This table collects the formation energy, net spin moment per atom and density of 11 crystals that contain cobalt. The values come from PBE calculations carried out in VASP.

| crystal | formation energy (eV/atom) | net moment per atom (μB) | density (g/cm³) |
|---|---|---|---|
| Co2Rh (Immm) | 0.0671 | 1.429 | 10.000 |
| Co2Rh (CdI2 type) | 0.0713 | 1.366 | 9.975 |
| Fe8Co7Pt (P4/mmm) | -0.0699 | 2.166 | 9.289 |
| CoNiCu2 (Pmm2) | 0.0539 | 0.486 | 8.912 |
| Fe2CoNi2 (Imm2) | -0.0249 | 1.634 | 8.510 |
| Fe14CoPd (Pm-3m) | 0.0059 | 2.338 | 8.252 |
| CoAs (Pnma) | -0.2942 | 0.127 | 8.245 |
| Ti4Ga2FeCo5 (Amm2) | -0.3782 | 0.167 | 7.281 |
| CoSnO3 (R3c) | -1.1965 | 0.601 | 6.447 |
| Ti4Al7Co (Pmmm) | -0.4057 | 0.112 | 3.943 |
| InCoF4 (P-43m) | -1.7686 | 0.367 | 3.888 |

A higher density generally goes with a higher formation energy. Fe8Co7Pt and Fe14CoPd depart from this. Fe8Co7Pt has the higher density (9.289 g/cm³ against 8.252 g/cm³), yet its formation energy is lower (-0.0699 eV/atom against 0.0059 eV/atom). At the two ends of the range in formation energy stand Co2Rh (CdI2 type), with 0.0713 eV/atom, and InCoF4, with -1.7686 eV/atom. Ti4Al7Co and InCoF4 are close in density, at 3.943 g/cm³ and 3.888 g/cm³, yet well apart in formation energy, at -0.4057 eV/atom and -1.7686 eV/atom.